The following table holds calculated work function and density of states near the Fermi level for 8 films that contain aluminium. We run all calculations with PBEsol in VASP 6.6.1.

| crystal | crystal structure | film | work function (eV) | DOS within 0.2 eV of the Fermi level (states/eV per atom) |
|---|---|---|---|---|
| Ba3Al2Si2(100) | Immm | 4.3 Å | 2.50 | 1.075 |
| TiAl(110) | – | 10 Å, Al at the surface | 4.10 | 0.892 |
| NbAl12(001) | Im-3 | 3.8 Å | 4.29 | 0.714 |
| TiAl6Ni(010) | C2/m | 5.9 Å | 4.38 | 0.653 |
| Ti2Al3Pt3(111) | – | 9 Å, Pt at the surface | 4.46 | 0.697 |
| Al3Cu2Ir(100) | Cmmm | 8.4 Å | 4.68 | 0.270 |
| Al2GaAs3(001) | Immm | 22.4 Å | 4.71 | 0.464 |
| Al3Ni2Rh(001) | C2/m | 18.7 Å | 4.85 | 0.477 |

The table places Ba3Al2Si2(100) at one end of the density of states near the Fermi level range, with 1.075 states/eV per atom, and Al3Cu2Ir(100) at the other, with 0.270 states/eV per atom. As a rule, where the work function is larger, the density of states near the Fermi level is lower. The tendency does not hold for Al3Ni2Rh(001) and Al3Cu2Ir(100). With 4.85 eV against 4.68 eV, Al3Ni2Rh(001) has the larger work function, yet its density of states near the Fermi level (0.477 states/eV per atom) is higher than that of Al3Cu2Ir(100) (0.270 states/eV per atom).